This table holds 15 crystals that contain magnesium. Each row gives the mean nearest-neighbour distance and band gap, calculated with PBE in SIESTA.

| crystal | structure | mean nearest-neighbour distance (Å) | band gap (eV) |
|---|---|---|---|
| MgO | P6_3/mmc | 2.0478 | 3.1 |
| MgZn3S4 | P-43m | 2.3755 | 2.4 |
| Mg4TeSe3 | P-43m | 2.6536 | 2.2 |
| SrMg2N2 | P-3m1 | 2.3072 | 1.6 |
| MgSiAs2 | Pna2_1 | 2.4445 | 1.5 |
| MgZn2O3 | P3m1 | 1.9982 | 1.4 |
| MgZn3TeSe2S | Pm | 2.4991 | 0.7 |
| Mg2HfSnO6 | P4/mmm | 2.1931 | 0.7 |
| MgMnS2 | Cm | 2.6080 | 0.5 |
| Mg10ZnPb | P-62m | 3.0904 | 0.0 |
| LiMg2Ge | F-43m | 2.9272 | 0.0 |
| MgZn7 | P-6m2 | 2.7464 | 0.0 |
| Mg3InB | Pm-3m | 2.5224 | 0.0 |
| MgVPI | P4/mmm | 2.7765 | 0.0 |
| Mg5Au | R32 | 3.0396 | 0.0 |

The mean nearest-neighbour distance and the band gap tend to move in opposite directions. A larger mean nearest-neighbour distance usually goes with a smaller band gap. An exception is Mg4TeSe3 against Mg2HfSnO6. Its mean nearest-neighbour distance is larger (2.6536 Å against 2.1931 Å), yet its band gap is larger (2.2 eV against 0.7 eV). MgZn3S4 and MgZn2O3 also break the trend. MgZn3S4 has the larger mean nearest-neighbour distance, 2.3755 Å against 1.9982 Å. Yet its band gap is larger than that of MgZn2O3, 2.4 eV against 1.4 eV. The mean nearest-neighbour distance of Mg10ZnPb is 3.0904 Å. This is the largest value here. The smallest value belongs to MgZn2O3, at 1.9982 Å.